Crystals of space group P-43m: calculated minimum direct gap and density

Below, 17 crystals of space group P-43m are listed together with their minimum direct gap and density, which were obtained from r2SCAN calculations in VASP.

| crystal | minimum direct gap (eV) | density (g/cm³) |
|---|---|---|
| Na3LiBr4 | 4.959 | 2.574 |
| Mg4TeSe3 | 2.692 | 3.431 |
| LiAg3Cl4 | 2.325 | 3.927 |
| GaAl3As4 | 1.683 | 4.093 |
| NbCu3S4 | 2.282 | 4.147 |
| Li3GaPbTe4 | 0.877 | 4.801 |
| Be4Te3Se | 2.365 | 4.855 |
| TaCu3S4 | 2.547 | 5.001 |
| Zn4Se3S | 2.024 | 5.030 |
| GaIn3As4 | 0.204 | 5.495 |
| ScIn3N4 | 1.429 | 6.019 |
| Ag4SO | 1.070 | 6.176 |
| ZnCd3O4 | 0.183 | 6.372 |
| GaIn3N4 | 0.281 | 6.730 |
| Si3Bi4 | 0.378 | 6.968 |
| Lu3YNi4Sb4 | 0.307 | 9.040 |
| Ti4PdPt3Sn4 | 0.843 | 9.512 |

- Of all entries, Na3LiBr4 has the largest minimum direct gap, at 4.959 eV, while ZnCd3O4 has the smallest, at 0.183 eV.
- Where the minimum direct gap is larger, the density is mostly lower.
- Against the trend, a larger minimum direct gap is found for TaCu3S4 than for GaAl3As4 (2.547 eV and 1.683 eV), whereas the density of TaCu3S4 is higher: 5.001 g/cm³, compared with 4.093 g/cm³.
- A mean minimum direct gap of 2.720 eV is found for the 3 crystals that contain lithium, compared with 1.306 eV for the rest.